Calculated ionisation energy, electron affinity and band gap of films that contain indium

For 9 films that contain indium, the ionisation energy, electron affinity and band gap given below were calculated with WC in PySCF. Before these calculations, the geometries were relaxed with PBE.

| crystal | crystal structure | film | ionisation energy (eV) | electron affinity (eV) | band gap (eV) |
|---|---|---|---|---|---|
| AlInP2(11-20) | R3m | 4.0 Å | 6.015 | 3.93 | 2.1 |
| AlInSbP(11-20) | P3m1 | 4.3 Å | 5.388 | 3.87 | 1.5 |
| InP(11-20) | wurtzite | 8.4 Å | 5.423 | 4.01 | 1.4 |
| In2S3(10-11) | R-3c | 8.2 Å | 6.710 | 5.35 | 1.4 |
| Al2In2SbP3(11-20) | – | 8 Å, Sb at the surface | 5.122 | 3.83 | 1.3 |
| InBP2(11-20) | P3m1 | 3.7 Å | 5.332 | 4.46 | 0.9 |
| InSb(10-10) | wurtzite | 12.1 Å | 4.496 | 4.02 | 0.5 |
| InAs(110) | zinc blende | 6.6 Å | 4.949 | 4.49 | 0.5 |
| In3SbP2(110) | – | 13 Å, Sb at the surface | 4.292 | 3.97 | 0.3 |

Ordered by ionisation energy, the crystals fall roughly into the same order of band gap. In2S3(10-11) is an exception: its ionisation energy is higher than that of AlInSbP(11-20) (6.710 eV against 5.388 eV), yet its band gap is smaller (1.4 eV against 1.5 eV). Of the crystals listed, 3 contain aluminium. Their band gap averages 1.6 eV, that of the others 0.8 eV. AlInP2(11-20) has the largest band gap in the table, at 2.1 eV, and In3SbP2(110) the smallest, at 0.3 eV.